### Overview of maximum shift of a host atom, gap between filled and empty levels and outward shift of the neighbours in point defects in crystals that contain sulfur

We ran GFN1-xTB calculations in tblite 0.8.0 for 8 point defects in crystals that contain sulfur, and the table shows the resulting maximum shift of a host atom, gap between filled and empty levels and outward shift of the neighbours.

| crystal | crystal structure | defect | max. shift of a host atom (Å) | gap between filled and empty levels (eV) | mean outward shift of neighbours (Å) |
|---|---|---|---|---|---|
| PtSeS | – | Se vacancy, sheet, cell of 35 atoms | 0.28 | 0.729 | −0.192 |
| WMo3Se5S3 | P3m1 | S vacancy (site 3 of 3), cell of 35 atoms | 0.19 | 0.518 | −0.154 |
| WSeS | P3m1 | S vacancy (site 4 of 4), cell of 35 atoms | 0.13 | 0.482 | −0.103 |
| W4Se5S3 | Pm | S-on-W antisite (site 2 of 4), cell of 24 atoms | 0.10 | 0.151 | 0.001 |
| W2SeS3 | Pmn2_1 | S vacancy (site 2 of 3), cell of 23 atoms | 0.08 | 0.197 | −0.059 |
| W2Se3S | P-6m2 | Se-on-S antisite, cell of 36 atoms | 0.04 | 0.921 | 0.036 |
| Pt4Se7S | – | Pt-on-Se antisite (site 1 of 5), sheet, cell of 24 atoms | 0.03 | 1.028 | −0.016 |
| WMoS4 | P-3m1 | Mo-on-W antisite, cell of 48 atoms | 0.03 | 0.775 | 0.025 |

Looking at outward shift of the neighbours and maximum shift of a host atom side by side, most crystals with a larger outward shift of the neighbours show a smaller maximum shift of a host atom. The trend does not hold for the Se-on-S antisite in W2Se3S and the Pt-on-Se antisite in Pt4Se7S. The Se-on-S antisite in W2Se3S has a larger outward shift of the neighbours than the Pt-on-Se antisite in Pt4Se7S (0.036 Å and −0.016 Å). Its maximum shift of a host atom of 0.04 Å is still larger than the 0.03 Å of the Pt-on-Se antisite in Pt4Se7S.